The table lists the calculated mean nearest-neighbour distance, density of states near the Fermi level and lattice parameter b of 7 crystals of space group Pnnm, obtained with PBEsol in ABINIT. Unlike the other columns, the mean atomic mass follows directly from the formula.

| crystal | mean atomic mass (u) | mean nearest-neighbour distance (Å) | DOS within 0.2 eV of the Fermi level (states/eV per atom) | b (Å) |
|---|---|---|---|---|
| PtS2 | 86 | 2.39 | 0.443 | 5.466 |
| TaS2 | 82 | 2.42 | 0.536 | 6.184 |
| W2C | 127 | 2.11 | 0.500 | 5.243 |
| IrS2 | 85 | 2.34 | 0.780 | 5.627 |
| CoS2 | 41 | 2.20 | 0.545 | 5.401 |
| CoSe2 | 72 | 2.36 | 0.844 | 5.729 |
| CoTe2 | 105 | 2.55 | 0.887 | 6.224 |

The mean nearest-neighbour distance is largest for CoTe2 (2.55 Å) and smallest for W2C (2.11 Å). The crystals with a larger lattice parameter b mostly also have a larger mean nearest-neighbour distance. Compared with PtS2, IrS2 has the larger lattice parameter b (5.627 Å against 5.466 Å), yet its mean nearest-neighbour distance is smaller, at 2.34 Å against 2.39 Å. For CoS2 2.20 Å, CoSe2 2.36 Å, CoTe2 2.55 Å, where only one element changes down a group, each step increases the mean nearest-neighbour distance.